**Calculated maximum atomic spin moments for crystals of space group P4/mmm that contain oxygen**

For 17 crystals of space group P4/mmm that contain oxygen, the maximum atomic spin moments were calculated with PBEsol using VASP, and the results are collected in the table below. The mean atomic mass needs no calculation, since it follows from the formula alone.

| crystal | max. spin moment of an atom (μB) | mean atomic mass (u) |
|---|---|---|
| TaFeSn2O6 | 2.845 | 57.02 |
| CoHgPb2O4 | 1.190 | 92.24 |
| La2TiCoO6 | 0.475 | 48.06 |
| LiMg6MnO8 | 3.626 | 20.98 |
| SrMnO2 | 2.628 | 43.64 |
| Ca2TiRuO6 | 0.103 | 32.51 |
| Ba2TiFeO6 | 2.753 | 47.44 |
| Ca2VMnO6 | 2.637 | 28.20 |
| Ca2TaRuO6 | 0.718 | 45.82 |
| Ba2HfRuO6 | 0.510 | 65.02 |
| BaMnSO2 | 2.984 | 51.27 |
| PrBi2IO4 | 1.786 | 93.72 |
| Eu2TiSnO6 | 6.562 | 56.65 |
| CaTi3O6 | 1.469 | 27.97 |
| Sr3Fe2CuO6 | 2.693 | 44.51 |
| FeHgPb2O4 | 2.486 | 91.85 |
| LaTiAl2O6 | 0.974 | 33.67 |

The largest maximum atomic spin moment here is that of Eu2TiSnO6, 6.562 μB, and the smallest is found for Ca2TiRuO6, 0.103 μB. Knowing the mean atomic mass of a crystal in this table tells us little about its maximum atomic spin moment. For the 3 crystals that contain ruthenium, the mean maximum atomic spin moment comes to 0.444 μB. For all other crystals it is 2.508 μB. Compare TaFeSn2O6 and Eu2TiSnO6. Their mean atomic masses are close, 57.02 u and 56.65 u, yet their maximum atomic spin moments are not: 2.845 μB for TaFeSn2O6 against 6.562 μB for Eu2TiSnO6.